GPAW 26.7.0 calculations at the LDA level gave the ionisation energy, band gap and electron affinity of the 9 sheets that contain platinum listed here.

| crystal | form | ionisation energy (eV) | band gap (eV) | electron affinity (eV) |
|---|---|---|---|---|
| Pt2SnSe4S2 | single layer | 6.140 | 1.664 | 4.476 |
| PtO2 | turned 180°, O over O | 6.928 | 1.542 | 5.386 |
| Pt2SnTe2Se2S2 | single layer | 5.751 | 1.275 | 4.476 |
| PtSnS4 | single layer | 6.207 | 1.123 | 5.084 |
| Pt2SnTe4S2 | single layer | 5.496 | 1.079 | 4.417 |
| PtSnSeS3 | single layer | 5.899 | 0.875 | 5.025 |
| PtSnSe4 | single layer | 5.599 | 0.734 | 4.866 |
| Zr2PtSe6 | single layer | 5.428 | 0.541 | 4.888 |
| PtS2 | 4 layers | 5.346 | 0.239 | 5.107 |

As a rule, a larger band gap goes with a higher ionisation energy in this table. Compare Pt2SnSe4S2 and PtO2: the band gap is 1.664 eV against 1.542 eV, the ionisation energy 6.140 eV against 6.928 eV, so Pt2SnSe4S2 combines a larger band gap with an ionisation energy that is lower. PtO2 has the highest ionisation energy in the table (6.928 eV), and PtS2 has the lowest (5.346 eV).